**Table of formation energy, minimum direct gap and effective hole mass for crystals of four elements**

The formation energy, minimum direct gap and effective hole mass listed here for 15 crystals of four elements are calculated values (PBEsol, VASP 6.6.1).

```
crystal             formation energy (eV/atom)  minimum direct gap (eV)  hole mass (mₑ)
Ba2LaTaO6 (R-3)                        −3.1809                    3.779            1.46
Zr2TiGeO8 (I-4)                        −3.0299                    3.429            2.01
Mg4HfGeO8 (P3m1)                       −2.6465                    3.441            3.07
TaNbIn2O8 (P2)                         −2.3985                    3.544            1.98
LiNb2AgO6 (R32)                        −2.2740                    1.337            1.81
ZrPbBi2O6 (R32)                        −1.6199                    1.018            0.62
Cd2WGeO6 (R3)                          −1.5387                    1.504            1.35
Y2Sc2Al3N7 (Cm)                        −1.5176                    1.399            0.47
Y2ScInN4 (P2/m)                        −1.3916                    0.707            0.40
BaNa3LuSe4 (P-43m)                     −1.1687                    2.448            1.16
Zn3BeSeS3 (R3m)                        −0.7923                    1.839            0.37
Sc2GaIn2N5 (Imm2)                      −0.7410                    1.143            0.48
Al2In2SeS3 (Pm)                        −0.6408                    1.729            0.51
MgZnCd3Te5 (Cm)                        −0.4644                    1.010            0.21
Al4SbAs2P (Cm)                         −0.3517                    0.905            0.24
```

- Crystals with a larger effective hole mass tend to have a lower formation energy.
- An exception: Al2In2SeS3 has a larger effective hole mass than Y2ScInN4 (0.51 mₑ against 0.40 mₑ), yet its formation energy is higher (−0.6408 eV/atom against −1.3916 eV/atom).
- Crystals that contain oxygen (7 in the table) average −2.3841 eV/atom in formation energy, while the others average −0.8835 eV/atom.

Calculations of this kind do not show whether all of these crystals can be made. Some exist only on paper.